# Change in volume per atom, density of states near the Fermi level and distance to the site's neighbours of point defects in crystals that contain phosphorus

We calculated the change in volume per atom, density of states near the Fermi level and distance to the site's neighbours of 11 point defects in crystals that contain phosphorus with HSE06 in the unnamed code. The results are collected in the table below.

```
crystal    crystal structure                      defect  change in volume (%)  DOS within 0.4 eV of the Fermi level (states/eV per atom)  mean distance to neighbours (Å)
Sc7P3                 P6_3mc  Nb-doped, cell of 40 atoms                 −0.97                                                        0.5                            2.658
InP                rock salt  Mg-doped, cell of 32 atoms                 −0.41                                                        0.4                            2.753
Sc2BiP              P6_3/mmc  Sb-doped, cell of 32 atoms                 −0.33                                                        0.3                            2.937
Ti2SbP              P6_3/mmc                    12.5% Cd                  0.23                                                        0.4                            2.907
AlP                NiAs type                    4.17% Si                  0.62                                                        0.1                            2.580
MoP2                  Cmc2_1  Pt-doped, cell of 36 atoms                  0.88                                                        0.2                            2.542
GaPt5P                P4/mmm  Cd-doped, cell of 28 atoms                  1.03                                                        0.2                            2.839
Hf4BiAsP2              P-6m2   Y-doped, cell of 32 atoms                  1.36                                                        0.3                            2.667
CuPSe                   Pnma  Zn-doped, cell of 24 atoms                  1.51                                                        0.1                            2.448
MoP                  WC type  Sr-doped, cell of 36 atoms                  3.47                                                        0.3                            2.635
B7P2N5                   R3m                    14.3% Si                  7.08                                                        0.1                            2.020
```

B7P2N5 with 14.3% Si has the largest change in volume per atom, 7.08 %. Nb-doped Sc7P3 has the smallest, −0.97 %. The change in volume per atom and the density of states near the Fermi level tend to move in opposite directions: a larger change in volume per atom usually goes with a lower density of states near the Fermi level. The tendency does not hold for Sr-doped MoP and AlP with 4.17% Si. For Sr-doped MoP, the change in volume per atom is 3.47 % and the density of states near the Fermi level is 0.3 states/eV per atom. For AlP with 4.17% Si, they are 0.62 % and 0.1 states/eV per atom. So Sr-doped MoP has the larger change in volume per atom but the higher density of states near the Fermi level.